Calculations with PBEsol, run in VASP 6.6.1, supplied the mean nearest-neighbour distance and density of states near the Fermi level of the 10 films with (100) faces collected in the table below.

| crystal | crystal structure | film | mean nearest-neighbour distance (Å) | DOS within 0.2 eV of the Fermi level (states/eV per atom) |
|---|---|---|---|---|
| Al6In(100) | C2/m | 9.4 Å | 2.808 | 0.5 |
| TiNbNi2Si4(100) | – | 8 Å, Nb at the surface | 2.381 | 0.5 |
| NiPt2Te3(100) | C2/m | 8.3 Å | 2.507 | 0.5 |
| RuO2(100) | P4_2/mnm | 11.2 Å | 1.917 | 0.6 |
| HfTiSi2(100) | – | 7 Å, Ti at the surface | 2.479 | 0.6 |
| TiWSi2Ge2(100) | C2 | 6.2 Å | 2.538 | 0.7 |
| Al2CoNi(100) | P2_1 | 4.6 Å | 2.341 | 0.8 |
| Ti3Al2Ga(100) | C2/m | 16.9 Å | 2.752 | 1.0 |
| PtRu3(100) | Imm2 | 5.4 Å | 2.528 | 1.5 |
| VNi2(100) | Immm | 3.7 Å | 2.348 | 1.5 |

At one end of the range stands Al6In(100), whose mean nearest-neighbour distance of 2.808 Å is the largest here. At the other end is RuO2(100), with 1.917 Å. No consistent relation between the mean nearest-neighbour distance and the density of states near the Fermi level emerges from these values. Although NiPt2Te3(100) and PtRu3(100) share almost the same mean nearest-neighbour distance, namely 2.507 Å and 2.528 Å, they differ markedly in density of states near the Fermi level, with 0.5 states/eV per atom and 1.5 states/eV per atom.